A computational survey of defect formation energy and density of states near the Fermi level in point defects in crystals that contain arsenic

The defect formation energy and density of states near the Fermi level of 11 point defects in crystals that contain arsenic were determined by PBE calculations in VASP and are presented below.

```
crystal,crystal structure,defect,defect formation energy (eV),DOS within 0.4 eV of the Fermi level (states/eV per atom)
In3AsPN,P3m1,"P-on-N antisite, cell of 24 atoms",-1.60,0.10
GaInAsN,R3m,"N interstitial, −1% biaxial strain in the (0001) plane, cell of 29 atoms",2.38,0.17
Hg2AsI,R3m,"I vacancy, cell of 27 atoms",1.86,0.19
ZnSnAsP,R3m,"Zn-on-Sn antisite, cell of 28 atoms",0.08,0.22
Nb2AsP,Imm2,"P-on-As antisite, +2% biaxial strain in the (001) plane, cell of 36 atoms",-0.56,0.29
TaSiAs,P4/nmm,"Si vacancy, cell of 23 atoms",2.03,0.33
CoAgAs4,P2_1/c,"Ag vacancy, cell of 23 atoms",-0.32,0.38
Sn4As3P,Pm-3m,"As vacancy, cell of 31 atoms",0.90,0.43
NiAs,NiAs type,"As vacancy, cell of 31 atoms",0.79,0.61
CoAuAs2,P-3m1,"As vacancy, cell of 35 atoms",1.05,0.69
BaCuRuAs2,I-4m2,"Ru-on-Cu antisite, cell of 25 atoms",-0.89,0.71
```

Among the crystals considered, the Ru-on-Cu antisite in BaCuRuAs2 has the highest density of states near the Fermi level (0.71 states/eV per atom), while the P-on-N antisite in In3AsPN has the lowest (0.10 states/eV per atom). The present results reveal no clear association between defect formation energy and density of states near the Fermi level. All defects are neutral, and their energies refer to the exchange of atoms with the pure elements.